**Calculated values for sheets that contain tellurium: ionisation energy, minimum direct gap and electron affinity**

The table that follows gives calculated values of ionisation energy, minimum direct gap and electron affinity for 8 sheets that contain tellurium. All calculations were run in GPAW 26.7.0 with HSE06@PBE. Relaxation of the crystal structures had been carried out with PBE+D3(BJ) before the present calculations.

| crystal | form | ionisation energy (eV) | minimum direct gap (eV) | electron affinity (eV) |
|---|---|---|---|---|
| Bi2TeSe2 | parallel, Se over Se | 5.9 | 1.58 | 4.51 |
| Bi2Te3 | single layer | 5.7 | 1.84 | 4.09 |
| Sb2Te3 | 3 layers | 4.6 | 0.82 | 4.07 |
| As2Te3 | single layer | 5.0 | 1.23 | 3.94 |
| In6TeSe4S | single layer | 5.7 | 1.94 | 3.89 |
| GaTe | turned 180°, Te over Ga | 5.1 | 1.95 | 3.84 |
| InTe | parallel, Te over Te | 5.5 | 1.88 | 3.68 |
| TeO2 | single layer | 6.7 | 3.69 | 3.08 |

A larger minimum direct gap generally goes along with a smaller electron affinity in this table. Counter to this trend, the minimum direct gap of Bi2TeSe2 (1.58 eV) is larger than that of Sb2Te3 (0.82 eV), and yet the electron affinity of Bi2TeSe2 (4.51 eV) is larger than that of Sb2Te3 (4.07 eV). A further exception is provided by Bi2Te3 and As2Te3. Although Bi2Te3 has the larger minimum direct gap (1.84 eV against 1.23 eV), its electron affinity is larger than that of As2Te3 (4.09 eV against 3.94 eV). Within this set, TeO2 shows the largest minimum direct gap and Sb2Te3 the smallest.